## Calculated surface energy and mean nearest-neighbour distance of films with (110) faces

The table lists the surface energy and mean nearest-neighbour distance of 13 films with (110) faces. All values were calculated with PET-OMAD-S in UPET.

```
crystal       crystal structure    film  surface energy (J/m²)  mean nearest-neighbour distance (Å)
Mo(110)                     bcc   8.9 Å                  2.975                               2.6287
TiAlRu2(110)             P4/mmm   6.4 Å                  2.580                               2.5628
HfRu(110)             CsCl type  13.6 Å                  2.332                               2.7252
AlGaO3(110)                C2/m  11.6 Å                  2.094                               1.7787
V2In(110)                I4/mmm   6.7 Å                  1.793                               2.4876
ZrTiC2(110)              P4/mmm   6.8 Å                  1.743                               2.1835
BAs(110)            zinc blende  16.9 Å                  1.620                               2.0498
Nb2SiC(110)              P4/mmm   4.8 Å                  0.629                               2.2361
SrTe(110)             rock salt  11.7 Å                  0.617                               3.2373
In2SbAs(110)              I-42d   6.7 Å                  0.481                               2.6771
AgGaS2(110)               I-42d   8.0 Å                  0.407                               2.2918
KCl(110)              CsCl type   7.9 Å                  0.206                               3.2044
LiAsSe2(110)               C2/m  10.8 Å                  0.154                               2.4558
```

For these crystals, knowing the surface energy does not help to guess the mean nearest-neighbour distance. Compare Nb2SiC(110) with SrTe(110). The surface energy is almost equal, 0.629 J/m² against 0.617 J/m². The mean nearest-neighbour distance is not, 2.2361 Å against 3.2373 Å. Mo(110) has the highest surface energy, with 2.975 J/m². LiAsSe2(110) has the lowest, with 0.154 J/m².